**Computed mean nearest-neighbour distance and band gap for films that contain magnesium**

The mean nearest-neighbour distance and band gap of 12 films that contain magnesium are given below. Each value is a calculated result. The calculations used PBE in Quantum ESPRESSO 7.5.

| crystal | crystal structure | film | mean nearest-neighbour distance (Å) | band gap (eV) |
|---|---|---|---|---|
| MgZnCdO3(11-20) | P3m1 | 7.9 Å | 1.9697 | 0.92 |
| MgCuAs(001) | P4/nmm | 6.3 Å | 2.6841 | 0.00 |
| Mg2AlAu(0001) | – | 8 Å, Al at the surface | 2.7370 | 0.00 |
| MgZnSeS(11-20) | P3m1 | 4.1 Å | 2.3352 | 3.07 |
| LiMg2(0001) | P6_3/mmc | 22.7 Å | 3.0783 | 0.00 |
| MgTiCu2(110) | P4/mmm | 4.4 Å | 2.5271 | 0.00 |
| Mg3ZnO4(11-20) | R-3m | 7.6 Å | 2.0514 | 1.31 |
| MgCdTe2(11-20) | P3m1 | 7.0 Å | 2.7822 | 2.10 |
| MgCd(110) | Pmma | 5.5 Å | 2.9629 | 0.00 |
| MgV2O6(010) | C2/m | 3.5 Å | 1.7320 | 2.44 |
| Mg3Au(0001) | – | 8 Å, Mg at the surface | 2.7793 | 0.00 |
| MgSiO3(100) | C2/m | 6.3 Å | 1.7248 | 4.83 |

The mean nearest-neighbour distance ranges from 1.7248 Å to 3.0783 Å. The low end is MgSiO3(100). The high end is LiMg2(0001). The mean nearest-neighbour distance mostly falls as the band gap grows. A few crystals may break this pattern. MgCdTe2(11-20) and MgTiCu2(110) go against this tendency. MgCdTe2(11-20) has the larger band gap, 2.10 eV against 0.00 eV. Yet its mean nearest-neighbour distance is larger, 2.7822 Å against 2.5271 Å. Another exception follows from MgZnSeS(11-20) and MgZnCdO3(11-20). For MgZnSeS(11-20), the band gap is 3.07 eV. For MgZnCdO3(11-20), it is 0.92 eV. So MgZnSeS(11-20) has the larger band gap. The mean nearest-neighbour distance of MgZnSeS(11-20), however, is larger: 2.3352 Å against 1.9697 Å.